# A table of density of states near the Fermi level, maximum atomic spin moment and degree of spin polarisation near the Fermi level for crystals that contain nickel

The table below lists the density of states near the Fermi level, maximum atomic spin moment and degree of spin polarisation near the Fermi level of 11 crystals that contain nickel, all calculated with vdW-DF-cx in VASP.

| crystal | structure | DOS within 0.2 eV of the Fermi level (states/eV per atom) | max. spin moment of an atom (μB) | degree of spin polarisation (%) |
|---|---|---|---|---|
| Fe2Ni3Au3 | P-4m2 | 1.2 | 3.0 | 74.2 |
| FeCoNiPd | Pmmm | 0.7 | 2.8 | 57.8 |
| Fe2Ni3Pt3 | P-4m2 | 0.9 | 3.0 | 57.2 |
| Fe2Co3Ni3 | P-4m2 | 0.8 | 2.7 | 53.4 |
| V2CoNi2Si4 | P3m1 | 0.6 | 0.6 | 49.0 |
| FeCoNiPt | Pmmm | 0.7 | 2.8 | 38.1 |
| MnFeCoNi | Pmmm | 1.4 | 1.6 | 37.7 |
| MnNiPtRu | Pmmm | 1.1 | 2.8 | 31.8 |
| MnCo3Ni3Pt | P-4m2 | 1.5 | 2.6 | 20.9 |
| NiPtRhRu | Pmmm | 1.7 | 0.2 | 6.1 |
| Mn2GaNiN | P4/mmm | 0.6 | 1.6 | 1.6 |

Next, compare degree of spin polarisation near the Fermi level and maximum atomic spin moment. In this table, a higher degree of spin polarisation near the Fermi level usually goes along with a larger maximum atomic spin moment. Exceptions do occur, such as V2CoNi2Si4 compared with MnNiPtRu. With 49.0 % against 31.8 %, V2CoNi2Si4 has the higher degree of spin polarisation near the Fermi level, but its maximum atomic spin moment (0.6 μB) is smaller than that of MnNiPtRu (2.8 μB).

Even with almost the same degree of spin polarisation near the Fermi level, 38.1 % for FeCoNiPt and 37.7 % for MnFeCoNi, these two crystals differ clearly in maximum atomic spin moment, at 2.8 μB and 1.6 μB. Here is another way to group the data. Taking only the 6 crystals that contain iron, the mean maximum atomic spin moment is 2.6 μB. All the others give 1.6 μB.